**Crystals that contain antimony: mean nearest-neighbour distance, Young's modulus and minimum direct gap**

For 12 crystals that contain antimony we computed the mean nearest-neighbour distance, Young's modulus and minimum direct gap at the PBEsol level in the unnamed plane-wave code. The results are given in the following table.

```
crystal	mean nearest-neighbour distance (Å)	Young's modulus (GPa)	minimum direct gap (eV)
Mg2BiSb3O12 (Cmm2)	2.0063	220	0.52
Al2BSb2As (Cm)	2.2871	106	0.76
Al4SbAs2P (Cm)	2.4372	95	0.93
AlGaSbP (Pmm2)	2.4620	94	0.34
Al5Sb3P2 (R3m)	2.4865	85	0.31
Al3In3SbAs3P2 (P31m)	2.4897	81	0.73
AlGa2Sb2As (C222_1)	2.5324	84	0.36
GaAlSb2 (I-42d)	2.6521	76	0.74
AlGa2InSb4 (Pmm2)	2.6779	69	0.15
Sr3Si2Sb4 (C2/c)	2.7658	55	0.41
Ba8Sb4H2O (I4/mmm)	2.9013	54	0.52
SrCaMg4Sb4 (P2/m)	2.9289	67	0.79
```

The highest Young's modulus in the table belongs to Mg2BiSb3O12 (220 GPa), and the lowest to Ba8Sb4H2O (54 GPa). On the whole, the Young's modulus goes down as the mean nearest-neighbour distance goes up: where the mean nearest-neighbour distance is larger, the Young's modulus is mostly lower. One exception is AlGa2Sb2As compared with Al3In3SbAs3P2: AlGa2Sb2As has the larger mean nearest-neighbour distance of the two (2.5324 Å against 2.4897 Å), yet its Young's modulus is higher (84 GPa against 81 GPa).